## A table of minimum optical phonon frequency, shear modulus and maximum zone-centre phonon frequency without LO shift for crystals of three elements

This table brings together 9 crystals of three elements and their minimum optical phonon frequency, shear modulus and maximum zone-centre phonon frequency without LO shift. The numbers come from PET-OMat-S+D3(BJ) calculations run in UPET. We did not calculate the mean atomic mass. It is simply worked out from the chemical formula.

| crystal | structure | mean atomic mass (u) | min. optical phonon at Γ (cm⁻¹) | shear modulus (GPa) | max. phonon at Γ, no LO shift (cm⁻¹) |
|---|---|---|---|---|---|
| Sc4InN5 | C2/m | 36.5 | 131.72 | 135.8 | 597.9 |
| SrTiO3 | cubic perovskite | 36.7 | -79.94 | 113.0 | 529.5 |
| Mg2BrCl3 | P3m1 | 39.1 | 31.79 | 14.4 | 379.7 |
| ScNbSi2 | Pmn2_1 | 48.5 | 148.07 | 95.1 | 428.5 |
| VSn4S10 | C2/m | 56.4 | -77.01 | 21.8 | 334.1 |
| Sn5Se7S3 | Cm | 82.8 | 35.70 | 18.6 | 295.6 |
| Hf3SeS5 | Cm | 86.1 | 51.56 | 26.2 | 328.9 |
| ZnHg2Se3 | I-4m2 | 117.2 | 19.01 | 16.6 | 199.4 |
| Hg7Se2S5 | R3m | 123.0 | 14.96 | 15.2 | 278.3 |

A higher maximum zone-centre phonon frequency without LO shift mostly goes with a higher shear modulus here, although the trend is not strict. Not all crystals follow this pattern. The maximum zone-centre phonon frequency without LO shift is higher for Mg2BrCl3 (379.7 cm⁻¹) than for Sn5Se7S3 (295.6 cm⁻¹), whereas the shear modulus of Mg2BrCl3 (14.4 GPa) is lower than that of Sn5Se7S3 (18.6 GPa). Looking down the shear modulus column, the largest value belongs to Sc4InN5 (135.8 GPa) and the smallest to Mg2BrCl3 (14.4 GPa).

If you see a negative frequency in this phonon table, read it as an imaginary frequency. It means the structure cannot stay stable in this form.